Calculated density and lattice parameter c of crystals of space group I4_1md that contain sulfur

For 8 crystals of space group I4_1md that contain sulfur, the density and lattice parameter c below were calculated with PET-OMat-S in UPET.

```
crystal	density (g/cm³)	c (Å)
In2S3	3.40	11.747
Ga2S3	3.09	10.801
SnSeS	4.88	10.780
Ti2TeS2	4.22	10.716
Al2S3	2.03	10.666
Ga2TeS2	4.07	10.377
Al2TeS2	3.10	10.297
B2TeS2	4.15	8.749
```

Of these, SnSeS has the highest density (4.88 g/cm³) and Al2S3 the lowest density (2.03 g/cm³). Across this table, lattice parameter c and density vary without a clear connection. With almost equal lattice parameter c, 10.801 Å for Ga2S3 and 10.780 Å for SnSeS, the two still differ clearly in density, 3.09 g/cm³ against 4.88 g/cm³.